**Results for crystals that contain fluorine: band gap and volume per atom**

In the table, calculated values of the band gap and volume per atom are given for 11 crystals that contain fluorine. The calculations were performed with SIESTA 5.4.2 at the PW91 level. Unlike the other quantities, the mean atomic mass follows from the composition alone and was not obtained from the calculations.

| crystal | band gap (eV) | volume per atom (Å³) | mean atomic mass (u) |
|---|---|---|---|
| ScH2F (P4/mmm) | 2.222 | 15.28 | 16 |
| CaLiAlF6 (P312) | 7.652 | 12.01 | 21 |
| NaF (CsCl type) | 5.793 | 11.59 | 21 |
| GaH2F (P4/mmm) | 0.000 | 12.01 | 23 |
| MnF2 (rutile) | 1.474 | 13.28 | 31 |
| CsBrF6 (R-3) | 3.791 | 18.83 | 41 |
| Rb2ZrF6 (P-3m1) | 6.762 | 17.60 | 42 |
| CsRbZrF6 (P3m1) | 6.806 | 18.70 | 47 |
| Cs2CuF6 (Fm-3m) | 0.000 | 20.13 | 49 |
| Cs2ZrF6 (P-3m1) | 6.833 | 19.62 | 52 |
| LiAg5F6 (P-3m1) | 0.000 | 13.98 | 55 |

The mean atomic mass and the band gap appear to be unrelated within this set. Averaged over the 3 crystals that contain zirconium, the band gap is 6.800 eV. For the remaining crystals, the average is 2.616 eV.